Calculated minimum direct gaps of crystals with the wurtzite structure

Calculations with PBE in VASP gave the minimum direct gaps shown here. The set covers 13 crystals with the wurtzite structure. Structures come from an earlier relaxation with PBEsol. Mean atomic mass comes from the formula, not from the calculations.

| crystal | minimum direct gap (eV) | mean atomic mass (u) |
|---|---|---|
| SiGe | 0.451 | 50.4 |
| ZnTe | 1.365 | 96.5 |
| BN | 8.304 | 12.4 |
| GaN | 1.936 | 41.9 |
| ZnO | 0.793 | 40.7 |
| LiBr | 4.969 | 43.4 |
| SiC | 3.976 | 20.0 |
| CuCl | 0.695 | 49.5 |
| AgBr | 1.057 | 93.9 |
| ZnSe | 1.413 | 72.2 |
| AlN | 4.193 | 20.5 |
| CdSe | 0.674 | 95.7 |
| ZnS | 2.304 | 48.7 |

In most cases, where the minimum direct gap is larger, the mean atomic mass is lower. The trend fails for ZnTe against SiGe. Minimum direct gap: 1.365 eV and 0.451 eV. Mean atomic mass: 96.5 u and 50.4 u. The mean atomic mass of ZnTe is higher despite the larger minimum direct gap.

The 3 crystals that contain nitrogen have a mean minimum direct gap of 4.811 eV. The rest average 1.770 eV. Of all entries, BN shows the largest minimum direct gap, 8.304 eV. At the other end is SiGe, with 0.451 eV. Only one element is swapped, moving down its group. The minimum direct gap goes down step by step: BN 8.304 eV, AlN 4.193 eV, GaN 1.936 eV.